# Results: band gaps for crystals of space group C222_1 that contain oxygen

For 12 crystals of space group C222_1 that contain oxygen I calculated the band gaps with HSE06@PBE, using GPAW 26.7.0. The results are in the table. Structure relaxation was done earlier, with PBEsol. The mean atomic mass column comes straight from the formula, not from the calculations.

| crystal | mean atomic mass (u) | band gap (eV) |
|---|---|---|
| GaPO4 | 27.4 | 6.5 |
| Na2ZnSiO4 | 25.4 | 5.0 |
| GeO2 | 34.9 | 5.3 |
| NaLiAl2O4 | 18.5 | 5.8 |
| Na2ZnPbO4 | 47.8 | 2.3 |
| SiO2 | 20.0 | 7.4 |
| TaAl3O7 | 34.0 | 4.6 |
| Li2HgGeO4 | 43.9 | 3.0 |
| Na2ZnGeO4 | 31.0 | 4.5 |
| SiCO4 | 17.3 | 8.6 |
| SnO2 | 50.2 | 3.9 |
| Na2ZnSnO4 | 36.8 | 3.4 |

On the whole, the band gap is smaller where the mean atomic mass is higher. One pair that does not fit is GeO2 (mean atomic mass 34.9 u, band gap 5.3 eV) and Na2ZnGeO4 (mean atomic mass 31.0 u, band gap 4.5 eV). The mean atomic mass of GeO2 is higher, and still its band gap is larger.